This table covers 7 point defects in crystals that contain niobium. The columns give maximum gap near the Fermi level, outward shift of the neighbours and maximum atomic spin moment, calculated with PBEsol in the unnamed code.

| crystal | crystal structure | defect | max. gap near the Fermi level (eV) | mean outward shift of neighbours (Å) | max. spin moment of an atom (μB) |
|---|---|---|---|---|---|
| NaLiNb2O6 | R3 | Li vacancy, cell of 39 atoms | 2.92 | 0.12 | 0.1 |
| YNbGe2O8 | I-4 | Nb-on-Ge antisite (site 2 of 2), cell of 24 atoms | 2.76 | 0.09 | 0.2 |
| Lu2NbVO8 | I-4 | Lu vacancy (site 1 of 2), cell of 23 atoms | 2.63 | 0.13 | 0.3 |
| YNbO4 | C2/c | Y vacancy, cell of 23 atoms | 2.89 | 0.15 | 0.5 |
| ScNbGe2O8 | I-4 | Ge vacancy (site 1 of 2), cell of 23 atoms | 2.63 | 0.10 | 0.6 |
| Li2TaNbO6 | R3 | Nb vacancy, cell of 39 atoms | 2.22 | 0.28 | 0.8 |
| NbAlO4 | Pnc2 | Nb vacancy, cell of 47 atoms | 2.54 | 0.18 | 0.9 |

A larger maximum atomic spin moment mostly goes with a smaller maximum gap near the Fermi level. The Y vacancy in YNbO4 and the Nb-on-Ge antisite in YNbGe2O8 break the trend. The maximum atomic spin moment is larger for the Y vacancy in YNbO4 (0.5 μB) than for the Nb-on-Ge antisite in YNbGe2O8 (0.2 μB). The maximum gap near the Fermi level is larger for the Y vacancy in YNbO4 (2.89 eV) than for the Nb-on-Ge antisite in YNbGe2O8 (2.76 eV). The Li vacancy in NaLiNb2O6 has the largest maximum gap near the Fermi level in the table, 2.92 eV. The smallest maximum gap near the Fermi level belongs to the Nb vacancy in Li2TaNbO6, with 2.22 eV.